## Survey of mean nearest-neighbour distance and band gap across crystals of four elements

This section reports calculated mean nearest-neighbour distance and band gap for 11 crystals of four elements. All values come from SCAN+rVV10 calculations carried out in VASP.

| crystal | mean nearest-neighbour distance (Å) | band gap (eV) |
|---|---|---|
| SrTiNiAs2 (I-4m2) | 2.618 | 0.0 |
| MgHg3Se2S2 (R3m) | 2.560 | 0.0 |
| Li8Al3GaRh4 (P-43m) | 2.535 | 0.0 |
| Sr2TiPtO6 (I4/m) | 2.080 | 1.4 |
| MgGaInO4 (R3m) | 1.979 | 2.7 |
| MgGaInSe4 (R3m) | 2.521 | 0.2 |
| ZnCd2SeS2 (Imm2) | 2.409 | 1.5 |
| MgGaInS4 (R3m) | 2.425 | 1.2 |
| Zr2V2C3N (R-3m) | 2.187 | 0.0 |
| Ca2MgPN (P4/mmm) | 2.400 | 0.0 |
| LuScB2O6 (R-3) | 1.536 | 5.1 |

In terms of mean nearest-neighbour distance, SrTiNiAs2 (2.618 Å) and LuScB2O6 (1.536 Å) mark the two ends of the range. There is a general tendency for the mean nearest-neighbour distance to be smaller where the band gap is larger, although the pattern is not strict. One departure from the trend involves MgGaInSe4 and Zr2V2C3N. The band gap is 0.2 eV for MgGaInSe4 and 0.0 eV for Zr2V2C3N, whereas the mean nearest-neighbour distance is 2.521 Å and 2.187 Å respectively, so the mean nearest-neighbour distance of MgGaInSe4 is larger despite its larger band gap. In the series MgGaInO4 1.979 Å, MgGaInS4 2.425 Å, MgGaInSe4 2.521 Å, where one element is swapped for the next one down its group, every step brings a rise in the mean nearest-neighbour distance.